Calculated values of mean nearest-neighbour distance, formation energy and density are reported here for 9 crystals that contain silicon. They were obtained with UPET 0.3.1 at the PET-MAD-S 1.6 level. The mean atomic mass requires no calculation, being determined by the composition of each crystal.

| crystal | structure | mean nearest-neighbour distance (Å) | formation energy (eV/atom) | mean atomic mass (u) | density (g/cm³) |
|---|---|---|---|---|---|
| Si5Ge5SnC | Pm | 2.2612 | 0.2193 | 53 | 4.32 |
| SiGe2Pb | R3m | 2.4912 | 0.2168 | 95 | 5.97 |
| Si3SnC4 | P3m1 | 1.9072 | 0.0664 | 31 | 4.43 |
| CaSi2 | I4/mmm | 2.6938 | -0.1293 | 32 | 2.66 |
| Ba2Si3Ge | Imm2 | 2.6835 | -0.4484 | 72 | 4.53 |
| BaAlSi | P-6m2 | 2.8523 | -0.4796 | 64 | 3.85 |
| MgSiN2 | P3m1 | 1.7790 | -1.0304 | 20 | 3.09 |
| ZnSiCl6 | P-3 | 2.2509 | -1.1671 | 38 | 2.76 |
| LaYPt4Si4 | P4mm | 2.5896 | -1.1740 | 112 | 10.51 |

The formation energy ranges from -1.1740 eV/atom for LaYPt4Si4 to 0.2193 eV/atom for Si5Ge5SnC. The data do not reveal any clear connection between the formation energy and the density.